## Crystals that contain chlorine: calculated volume per atom and band gap

Using SIESTA with BLYP, we computed the volume per atom and band gap of 9 crystals that contain chlorine, and the table reports the results. The mean atomic mass is given for reference and follows from the formula, not from the calculations.

```
crystal	structure	volume per atom (Å³)	mean atomic mass (u)	band gap (eV)
TiHClO	Pmm2	13.81	25.08	0.0
ZrHClO	Pmm2	15.17	35.92	0.0
HfHClO	Pmm2	15.41	57.74	0.0
Rb3ScCl6	Fm-3m	35.29	51.41	3.9
SnHClO	Pmm2	19.33	42.79	1.6
K3ScCl6	Fm-3m	32.70	37.50	3.9
Cs3ScCl6	Fm-3m	38.57	65.64	4.0
Zn2PCl	P-4m2	27.07	49.30	0.2
Li2AgCl3	C2/m	20.09	38.02	3.1
```

Taking only the 3 crystals that contain scandium, the mean band gap comes to 3.9 eV. Over all other entries it is 0.8 eV. A larger volume per atom is mostly accompanied by a larger band gap in this set, though not in every case. An example that departs from the trend is Zn2PCl. Its volume per atom of 27.07 Å³ lies above the 19.33 Å³ of SnHClO, yet its band gap is smaller: 0.2 eV against 1.6 eV.